### Debye temperature, longitudinal speed of sound, Poisson's ratio and mean nearest-neighbour distance of crystals that contain gallium

This data set lists the Debye temperature, longitudinal speed of sound, Poisson's ratio and mean nearest-neighbour distance of 10 crystals that contain gallium, all calculated with PET-MAD-S 1.6 in UPET 0.3.1.

| crystal | structure | elastic Debye temperature (K) | longitudinal speed of sound (km/s) | Poisson's ratio | mean nearest-neighbour distance (Å) |
|---|---|---|---|---|---|
| Ga2BP3 | Imm2 | 544.6 | 7.0 | 0.210 | 2.1103 |
| Ga3AsPN | Imm2 | 425.0 | 5.8 | 0.252 | 2.2119 |
| AlGa3BiSb3 | Pmm2 | 234.7 | 3.8 | 0.257 | 2.6736 |
| AlGa5As3PN2 | Pm | 404.3 | 5.6 | 0.259 | 2.1685 |
| Ga2In2SbAs3 | Pm | 253.7 | 4.1 | 0.272 | 2.5312 |
| Ga2In2SbP3 | Pm | 292.5 | 4.6 | 0.276 | 2.4623 |
| GaIn4Sb3P2 | Cm | 234.3 | 4.0 | 0.284 | 2.5921 |
| AlGaIn2N4 | Pm | 508.7 | 6.7 | 0.292 | 1.9650 |
| Ga2In2SbN3 | Pm | 330.4 | 4.8 | 0.305 | 2.0405 |
| GaIn2N3 | P3m1 | 429.2 | 6.0 | 0.312 | 2.0480 |

Ga2BP3 has the highest Debye temperature in this set, 544.6 K, while GaIn4Sb3P2 has the lowest, 234.3 K. As a general tendency, the Debye temperature is higher where the longitudinal speed of sound is higher. Compare GaIn4Sb3P2 with AlGa3BiSb3. Although GaIn4Sb3P2 has the higher longitudinal speed of sound (4.0 km/s, against 3.8 km/s for AlGa3BiSb3), its Debye temperature of 234.3 K is lower than the 234.7 K of AlGa3BiSb3. Consider Ga2In2SbN3 330.4 K, Ga2In2SbP3 292.5 K, Ga2In2SbAs3 253.7 K. Here a single element moves down its group, and the Debye temperature goes down with every step. Among the crystals, 5 contain antimony. Their mean Debye temperature is 269.1 K, compared with 462.4 K for the others.